# Crystals that contain lead and their density of states near the Fermi level, volume per atom and density

The following table gathers calculated density of states near the Fermi level, volume per atom and density for 19 crystals that contain lead. The calculations were performed in CP2K 2026.2 at the LDA level. The mean atomic mass is not a result of the calculations but follows directly from the chemical formula. With LDA, calculated volumes are generally a little smaller than measured ones, and the densities correspondingly a little larger. Calculations of this kind do not reveal whether all of these crystals can actually be made, and some of them exist only on paper.

| crystal | structure | DOS within 0.2 eV of the Fermi level (states/eV per atom) | volume per atom (Å³) | density (g/cm³) | mean atomic mass (u) |
|---|---|---|---|---|---|
| YCu2Pb | Heusler | 0.3 | 17.7 | 9.947 | 105.80 |
| HgPbF6 | P4/mmm | 0.1 | 19.7 | 5.499 | 65.22 |
| Pb3Sb | Pmmm | 0.5 | 28.3 | 10.910 | 185.84 |
| Si4Ge2PbC3 | P3m1 | 0.2 | 14.4 | 5.775 | 50.08 |
| GePb6C | Pm | 0.4 | 26.2 | 10.508 | 165.98 |
| Ni3Pb2O2 | R-3m | 0.4 | 14.8 | 9.988 | 88.93 |
| SiPbN2F2 | Cmmm | 0.4 | 11.6 | 7.197 | 50.22 |
| TiZnPbS4 | R3m | 0.4 | 21.3 | 5.008 | 64.10 |
| Al2SnPbO6 | P-3m1 | 0.2 | 11.6 | 6.787 | 47.59 |
| Ti4ZnPbN2 | P-6m2 | 0.6 | 13.3 | 7.678 | 61.51 |
| SiPbAs2 | R3m | 0.1 | 27.8 | 5.755 | 96.28 |
| Ni3Pb2 | R-3m | 0.7 | 15.6 | 12.591 | 118.10 |
| Zn2HgPb | F-43m | 0.4 | 20.5 | 10.919 | 134.64 |
| SiGe2Pb | P3m1 | 0.1 | 24.7 | 6.396 | 95.14 |
| ZrPb | Pnma | 0.3 | 23.0 | 10.785 | 149.21 |
| Si4SnPbC4 | P3m1 | 0.2 | 14.1 | 5.719 | 48.63 |
| MgPbBi2 | P4/mmm | 0.5 | 27.8 | 9.714 | 162.37 |
| Cu2HgPbTe4 | I-42m | 0.2 | 29.7 | 7.316 | 130.66 |
| GePb2 | fluorite | 0.3 | 28.3 | 9.515 | 162.34 |

No crystal in the table exceeds Ni3Pb2 in density (12.591 g/cm³), and none falls below TiZnPbS4 (5.008 g/cm³). Taken as a whole, the table shows the density increasing with the mean atomic mass, albeit not in every case. Compare HgPbF6 with Al2SnPbO6: the mean atomic mass is higher for HgPbF6 (65.22 u, against 47.59 u), whereas the density is lower (5.499 g/cm³, against 6.787 g/cm³). Why should HgPbF6 be less dense than Al2SnPbO6 when its atoms are heavier? The answer is the volume per atom, 19.7 Å³ for HgPbF6 as against 11.6 Å³, which more than offsets the greater mass. A similar departure is seen for SiPbAs2 relative to Ti4ZnPbN2: with a mean atomic mass of 96.28 u against 61.51 u, SiPbAs2 has the higher value, and yet its density is lower, 5.755 g/cm³ compared with 7.678 g/cm³ for Ti4ZnPbN2. The atoms of SiPbAs2 take up more room than those of Ti4ZnPbN2, at 27.8 Å³ per atom against 13.3 Å³. That is why SiPbAs2 is the less dense of the two, even though its atoms are heavier on average. For the other crystals the mean density is 9.083 g/cm³, while for the 5 that contain silicon it is 6.168 g/cm³.